# Zinc vacancies and their calculated maximum atomic spin moment, defect formation energy, outward shift of the neighbours and maximum shift of a host atom

Let's start with the table. It holds the maximum atomic spin moment, defect formation energy, outward shift of the neighbours and maximum shift of a host atom of 6 zinc vacancies, all computed with PBE in Quantum ESPRESSO 7.5.

| crystal | crystal structure | defect | max. spin moment of an atom (μB) | defect formation energy (eV) | mean outward shift of neighbours (Å) | max. shift of a host atom (Å) |
|---|---|---|---|---|---|---|
| MgZnO2 | Pmn2_1 | Zn vacancy, +0.8% biaxial strain in the (001) plane, cell of 31 atoms | 0.30 | 5.688 | 0.239 | 0.248 |
| MgZn3O4 | Pm | Zn vacancy (site 3 of 3), cell of 31 atoms | 0.25 | 5.560 | 0.220 | 0.243 |
| ZnBeO2 | I-42d | Zn vacancy, cell of 31 atoms | 0.36 | 4.666 | 0.182 | 0.184 |
| Zn2SiO4 | I-42d | Zn vacancy, cell of 27 atoms | 0.19 | 6.136 | 0.111 | 0.121 |
| Zn2Al3GaO8 | R-3m | Zn vacancy, cell of 27 atoms | 0.42 | 6.090 | 0.092 | 0.111 |
| Mg3ZnO4 | R-3m | Zn vacancy, cell of 31 atoms | 0.22 | 5.166 | 0.084 | 0.098 |

If you look for a relation between the maximum atomic spin moment and the defect formation energy here, you won't find a clear one. The maximum atomic spin moment spans from 0.19 μB for the Zn vacancy in Zn2SiO4 up to 0.42 μB for the Zn vacancy in Zn2Al3GaO8.

All defects here are neutral. Their energies assume that atoms are exchanged with the pure elements.